### The distance to the site's neighbours, substitution energy and change in volume per atom of silver-doped crystals from calculation

Collected below are the distance to the site's neighbours, substitution energy and change in volume per atom of 12 silver-doped crystals, obtained from PBE calculations carried out with the unnamed plane-wave code.

| crystal | crystal structure | defect | mean distance to neighbours (Å) | substitution energy (eV) | change in volume (%) |
|---|---|---|---|---|---|
| CdSnPb4Te6 | P-3m1 | Ag-doped, cell of 36 atoms | 3.1063 | 1.20 | −1.92 |
| MgRuSn4 | I4/mcm | Ag-doped, cell of 24 atoms | 2.9919 | 0.55 | −0.44 |
| In2Au | antifluorite | Ag-doped, cell of 24 atoms | 2.9031 | 0.66 | 0.16 |
| PtIrMo6 | Pm-3 | Ag-doped, cell of 32 atoms | 2.8107 | 1.98 | 0.25 |
| LiAl | Fd-3m | Ag-doped, cell of 32 atoms | 2.7471 | 0.34 | 0.39 |
| MnAl2O4 | spinel | Ag-doped, cell of 56 atoms | 2.1698 | 3.38 | 0.70 |
| Al4CuIr | R-3m | Ag-doped, cell of 24 atoms | 2.6633 | 2.05 | 1.31 |
| AlCuSiSe4 | Ama2 | Ag-doped, cell of 42 atoms | 2.6147 | 0.27 | 1.43 |
| Cu2Sb | P4/nmm | Ag-doped, −1.5% biaxial strain in the (001) plane, cell of 24 atoms | 2.7830 | 0.45 | 1.47 |
| MgZn5O6 | Cm | Ag-doped, cell of 36 atoms | 2.2400 | 3.84 | 1.59 |
| RuSb2 | Pnnm | Ag-doped, cell of 24 atoms | 2.7879 | 1.32 | 2.52 |
| Si2GeO6 | C2 | Ag-doped, cell of 36 atoms | 1.9868 | 8.27 | 3.17 |

The change in volume per atom ranges from −1.92 % for Ag-doped CdSnPb4Te6 to 3.17 % for Ag-doped Si2GeO6. The table shows a general tendency for the distance to the site's neighbours to decrease with increasing change in volume per atom, even if individual crystals depart from it.

The tendency is not without exceptions. Thus Ag-doped RuSb2 has a larger change in volume per atom than Ag-doped MnAl2O4 (2.52 % against 0.70 %), yet its distance to the site's neighbours is larger: 2.7879 Å compared with 2.1698 Å. A mean change in volume per atom of 1.82 % holds for the 3 crystals that contain oxygen, and one of 0.57 % for all other entries. Each defect is taken as neutral, and its energy is stated for atoms exchanged with the pure elements.